The following table reports calculated values of the Poisson's ratio, density of states near the Fermi level and elastic constant C44 for 11 crystals of two elements, obtained at the HSE06 level in the unnamed code. Mean atomic masses are included for reference and follow from the formulas rather than from any calculation.

| crystal | Poisson's ratio | DOS within 0.2 eV of the Fermi level (states/eV per atom) | mean atomic mass (u) | C44 (GPa) |
|---|---|---|---|---|
| Ta3Pt (Pm-3n) | 0.2937 | 0.9 | 184.48 | 88.11 |
| Mn2Al (I4/mmm) | 0.2251 | 0.8 | 45.62 | 177.54 |
| Ta3Pd (Pm-3n) | 0.3040 | 0.7 | 162.32 | 72.58 |
| CoPt3 (Cu3Au type) | 0.3362 | 0.6 | 161.04 | 117.93 |
| Cr2N (P-31m) | 0.2967 | 0.6 | 39.33 | 196.50 |
| RuSn2 (I4/mcm) | 0.2751 | 0.5 | 112.83 | 73.03 |
| In2Co (P4/mmm) | 0.2919 | 0.4 | 96.19 | 32.92 |
| PtPb2 (fluorite) | 0.3943 | 0.4 | 203.16 | 12.62 |
| IrPb (NiAs type) | 0.3469 | 0.3 | 199.71 | 91.39 |
| TaC (rock salt) | 0.2162 | 0.3 | 96.48 | 201.86 |
| TaB (rock salt) | 0.2360 | 0.1 | 95.88 | 136.64 |

On the whole, the Poisson's ratio and the mean atomic mass rise together: where the Poisson's ratio is higher, the mean atomic mass is usually higher too. One pair that goes against it is Cr2N and TaC. Although Cr2N has the higher Poisson's ratio, 0.2967 compared with 0.2162, its mean atomic mass of 39.33 u is lower than the 96.48 u of TaC. At one end of the range of Poisson's ratios stands PtPb2 with 0.3943, at the other TaC with 0.2162.